The following 11 point defects in crystals that contain oxygen are shown with gap between filled and empty levels and maximum atomic spin moment. The calculations used rVV10 and were run in the unnamed plane-wave code.

| crystal | crystal structure | defect | gap between filled and empty levels (eV) | max. spin moment of an atom (μB) |
|---|---|---|---|---|
| ZrHfO4 | P-4m2 | 25% Y | 0.000 | 0.1 |
| MgH2O2 | P-3m1 | Mg vacancy, cell of 44 atoms | 0.000 | 0.1 |
| HgO | Pnma | Au-doped, cell of 32 atoms | 0.119 | 0.3 |
| MoO3 | Pnma | 12.5% Li | 0.415 | 0.4 |
| CrO3 | Ama2 | 4.17% N | 1.004 | 0.4 |
| PbSeO3 | P2_1/m | Au-doped, cell of 30 atoms | 0.264 | 0.4 |
| Bi2S2O | P4/nmm | 5% P | 0.161 | 0.5 |
| WMoO6 | Pm | Ta-doped, cell of 32 atoms | 0.147 | 0.5 |
| CuSiO3 | Pmma | 25% Al | 0.000 | 0.5 |
| GeSnO4 | P-3m1 | Sn vacancy, cell of 23 atoms | 0.000 | 0.5 |
| CoH2O2 | C2/m | H vacancy, cell of 29 atoms | 0.282 | 2.5 |

Knowing the gap between filled and empty levels of a crystal here says little about its maximum atomic spin moment.